# Transverse speed of sound, estimated Vickers hardness and volume per atom of crystals of space group P3m1 that contain arsenic

Below are the transverse speed of sound, estimated Vickers hardness and volume per atom of 17 crystals of space group P3m1 that contain arsenic. They come from SevenNet-0 calculations in SevenNet 0.13.0.

```
crystal      transverse speed of sound (km/s)  estimated Vickers hardness (GPa)  volume per atom (Å³)
Al3AsN2                                  3.33                              6.32                  13.5
B6Sb5As                                  2.74                              6.64                  17.6
AlGaBAs3                                 2.66                              4.91                  20.0
Al3AsP2                                  3.55                              5.29                  21.6
Al2AsP                                   3.45                              5.39                  22.2
In2BAs3                                  1.70                              2.38                  23.7
Al4SbAs2P                                2.73                              3.97                  24.3
AlGaInAs3                                2.16                              3.33                  25.6
In3SbAsN                                 1.31                              1.51                  26.4
GaIn2As2P                                2.08                              3.25                  26.6
AlIn2As3                                 2.08                              3.17                  27.5
GaIn2As3                                 1.95                              3.01                  27.7
Al3Sb2As                                 2.28                              3.12                  27.8
In4As3P                                  1.89                              2.78                  28.7
In3SbAsP                                 1.63                              2.07                  30.7
AlIn2Sb2As                               1.66                              2.07                  32.1
Al2In4Sb5As                              1.61                              1.95                  33.1
```

The highest estimated Vickers hardness in the table belongs to B6Sb5As (6.64 GPa). The lowest estimated Vickers hardness belongs to In3SbAsN (1.51 GPa). The estimated Vickers hardness largely follows the transverse speed of sound. Crystals with a higher transverse speed of sound mostly show a higher estimated Vickers hardness.

Compare Al3AsP2 with B6Sb5As. The transverse speed of sound of Al3AsP2 is higher, at 3.55 km/s against 2.74 km/s. But its estimated Vickers hardness is lower, at 5.29 GPa against 6.64 GPa. The 10 crystals that contain indium have a mean estimated Vickers hardness of 2.55 GPa. The others have a mean of 5.09 GPa.

These calculations do not show whether all of these crystals can be made. Some exist only on paper.